### Formation energy, shear modulus and elastic constant C44 of crystals that contain oxygen

The following data cover 7 crystals that contain oxygen. For each crystal they give the formation energy, shear modulus and elastic constant C44, calculated with SevenNet-l3i5 in SevenNet 0.13.0.

```
crystal            structure  formation energy (eV/atom)  shear modulus (GPa)  C44 (GPa)
GeSnO3      cubic perovskite                       -0.92                 65.3         52
Al4CN2O                I-42m                       -1.35                 87.1        120
SrAl2Ge2O8               P-3                       -2.47                 34.6         27
Mg2HfGeO6                 R3                       -2.62                 77.2         69
Ca2ZrTiO6             P4/mmm                       -3.05                 86.8         69
BaSrHfTiO6             F-43m                       -3.23                 93.6         89
La3TiAl2O9            P4/mmm                       -3.26                 90.8         94
```

In most cases, a higher shear modulus goes with a higher elastic constant C44. BaSrHfTiO6 runs against this tendency when compared with Al4CN2O. Its shear modulus is higher, with 93.6 GPa as opposed to 87.1 GPa. Its elastic constant C44, however, is lower, with 89 GPa as opposed to 120 GPa. A similar shear modulus does not imply a similar elastic constant C44. Al4CN2O and Ca2ZrTiO6 have shear moduli of 87.1 GPa and 86.8 GPa but elastic constants C44 of 120 GPa and 69 GPa. The mean shear modulus is 59.0 GPa over the 3 crystals that contain germanium. Over all other crystals it is 89.6 GPa. Of the crystals listed, BaSrHfTiO6 has the highest shear modulus, at 93.6 GPa. The lowest shear modulus belongs to SrAl2Ge2O8, at 34.6 GPa.